## Crystals of space group P4mm: effective hole mass and volume per atom

For 7 crystals of space group P4mm, we worked out the effective hole mass and volume per atom. The method was PBEsol, and the program was VASP. The table shows the values. The mean atomic mass is fixed by the formula. The calculations do not change it.

```
crystal       hole mass (mₑ)  mean atomic mass (u)  volume per atom (Å³)
Cs2Sn2Br3Cl3            0.15                    85                  36.3
ZrHfSn2O6               0.50                    60                  14.1
BaHfS3                  0.56                    82                  24.1
Ti2GePbO6               0.65                    47                  12.9
HfGeO3                  0.73                    60                  13.4
RbInBrCl                1.14                    79                  29.6
Cs3TaNb2O9              1.60                    61                  17.7
```

Cs2Sn2Br3Cl3 has the largest volume per atom in the table, at 36.3 Å³. Ti2GePbO6 has the smallest volume per atom, at 12.9 Å³. The mean atomic mass and the volume per atom tend to rise together. A crystal with a higher mean atomic mass usually has a larger volume per atom too.

BaHfS3 and RbInBrCl go against this trend. The mean atomic mass of BaHfS3 is higher (82 u against 79 u). But its volume per atom is smaller (24.1 Å³ against 29.6 Å³). Of the crystals in the table, 4 contain oxygen. On average, their volume per atom is 14.5 Å³. For the remaining ones it is 30.0 Å³.